Computed band gap and effective hole mass across crystals that contain sodium

This table gives the band gap and effective hole mass of 9 crystals that contain sodium as calculated with AM05 in VASP. Structural relaxation was not part of these runs. It had been done before, with r2SCAN. No calculation enters the mean atomic mass, which follows from the composition given by each formula.

\begin{tabular}{lrrrr}
\hline
crystal & structure & band gap (eV) & mean atomic mass (u) & hole mass (mₑ) \\
\hline
NaLiTa2Se6 & Amm2 & 1.0 & 87 & 0.82 \\
Na4Mg4Sb3P & Cm & 0.5 & 49 & 0.26 \\
KNa2SbS4 & I-42m & 2.1 & 42 & 1.13 \\
NaCu7O4 & C2/m & 0.8 & 44 & 1.04 \\
NaLiTaNbSe6 & Cm & 0.8 & 78 & 0.79 \\
NaLiTaNbSe6 & Amm2 & 0.8 & 78 & 0.82 \\
NaLiNb2Se6 & Amm2 & 0.7 & 69 & 0.76 \\
Na2Mg2SbP & Cm & 0.4 & 41 & 0.37 \\
Na3SbS4 & I-43m & 2.0 & 40 & 1.00 \\
\hline
\end{tabular}

- Crystals with a larger band gap tend to have a larger effective hole mass as well.
- Compare NaLiTa2Se6 with NaCu7O4: although NaLiTa2Se6 has the larger band gap, 1.0 eV as opposed to 0.8 eV, its effective hole mass (0.82 mₑ) is smaller than that of NaCu7O4 (1.04 mₑ).
- In the effective hole mass column, the top value is found for KNa2SbS4 and the bottom value for Na4Mg4Sb3P, 1.13 mₑ and 0.26 mₑ respectively.

The band gaps here were obtained with AM05, which usually gives smaller values than measurement.